Table of distance to the site's neighbours and change in volume per atom for point defects in crystals that contain silicon

This page collects the calculated distance to the site's neighbours and change in volume per atom of 10 point defects in crystals that contain silicon, obtained with r2SCAN in VASP.

| crystal | crystal structure | defect | mean distance to neighbours (Å) | change in volume (%) |
|---|---|---|---|---|
| ThSi2 | I4_1/amd | 25% La | 3.1909 | 1.24 |
| W3MoSi7Ge | Pm | 14.3% Al | 2.6562 | 1.34 |
| Si5Ge4Sn | R3m | 8.33% Sb | 2.6060 | 1.57 |
| Si2GeC | Cmm2 | 12.5% As | 2.3523 | -0.29 |
| SiSn | P-3m1 | 25% P | 2.5980 | 0.73 |
| WSi2 | P6_222 | 16.7% Sn | 2.7252 | 8.09 |
| Si3Ge5Sn2 | R3m | P-doped, cell of 30 atoms | 2.4791 | -0.15 |
| Si3Ge5 | Cm | 16.7% P | 2.4202 | -0.04 |
| Co3IrSi4 | R3 | 8.33% Ni | 2.5742 | 0.23 |
| Ti3SiC2 | P6_3/mmc | 8.33% N | 2.1279 | -0.57 |

Crystals with a larger change in volume per atom mostly have a larger distance to the site's neighbours as well. Not all crystals follow this. Si5Ge4Sn with 8.33% Sb has a larger change in volume per atom than ThSi2 with 25% La (1.57 % against 1.24 %) but a smaller distance to the site's neighbours (2.6060 Å against 3.1909 Å). ThSi2 with 25% La has the largest distance to the site's neighbours in the table, 3.1909 Å, and Ti3SiC2 with 8.33% N the smallest distance to the site's neighbours, 2.1279 Å.